# Computed elastic constant C11, volume per atom and Young's modulus, crystals of three elements

The table gives elastic constant C11, volume per atom and Young's modulus for 15 crystals of three elements, calculated with SevenNet-0 in SevenNet.

```
crystal,C11 (GPa),volume per atom (Å³),Young's modulus (GPa)
Al4Ni3Ru (P4/mmm),202,12.464,114.4
Au2ClO3 (R-3m),75,16.122,28.5
HfMoN2 (P-3m1),364,10.868,200.7
ScZrCo4 (F-43m),188,13.579,114.7
LiInO (P4/mmm),127,13.856,74.5
La5YO9 (R3),182,16.157,77.4
ZrVN2 (P-6m2),385,10.469,245.3
Zr2SeN (P4/mmm),244,16.322,135.9
HfAlC2 (R-3m),415,11.106,283.2
CoNiCu2 (I-4m2),213,11.385,125.2
VGaO3 (R-3),269,10.396,128.6
Na8HfO6 (R-3),106,13.137,71.2
Hf6AlC7 (R-3m),438,12.215,345.3
Na6BiAs (P-6m2),25,28.889,15.8
Ga4InN5 (R3m),278,12.556,191.9
```

Broadly, as the elastic constant C11 rises here, the volume per atom falls. Not every pair follows the tendency. Zr2SeN has a higher elastic constant C11 than Na8HfO6 (244 GPa and 106 GPa), but its volume per atom is larger (16.322 Å³ and 13.137 Å³). At the top of the range in volume per atom stands Na6BiAs, with 28.889 Å³. At the bottom stands VGaO3, with 10.396 Å³.